The table below lists the calculated mean nearest-neighbour distance and surface energy of 11 films with (0001) faces that contain silver. All values were obtained with PBEsol in VASP 6.6.1.

```
crystal,crystal structure,film,mean nearest-neighbour distance (Å),surface energy (J/m²)
Ti3Ag(0001),P6_3/mmc,9.6 Å,2.7984,1.89
Ag(0001),hcp,11.7 Å,2.8576,1.01
Ag3Au(0001),P6_3/mmc,9.4 Å,2.8571,0.97
ZnAg3(0001),P6_3/mmc,4.6 Å,2.7631,0.93
CdAg3(0001),P6_3/mmc,4.7 Å,2.8805,0.87
AgAu2(0001),CdI2 type,21.1 Å,2.8627,0.87
Mg3Ag(0001),P6_3/mmc,9.7 Å,2.9288,0.80
Ag3Sn(0001),P6_3/mmc,7.1 Å,2.9310,0.79
Li3Ag(0001),P6_3/mmc,9.3 Å,2.7308,0.67
In3Ag2(0001),P-3m1,5.8 Å,2.8623,0.54
Li2AgP(0001),P6_3/mmc,15.2 Å,2.4983,0.49
```

The spread in surface energy is bounded by Li2AgP(0001), at 0.49 J/m², and Ti3Ag(0001), at 1.89 J/m². Knowing the mean nearest-neighbour distance of one of these crystals says little about its surface energy.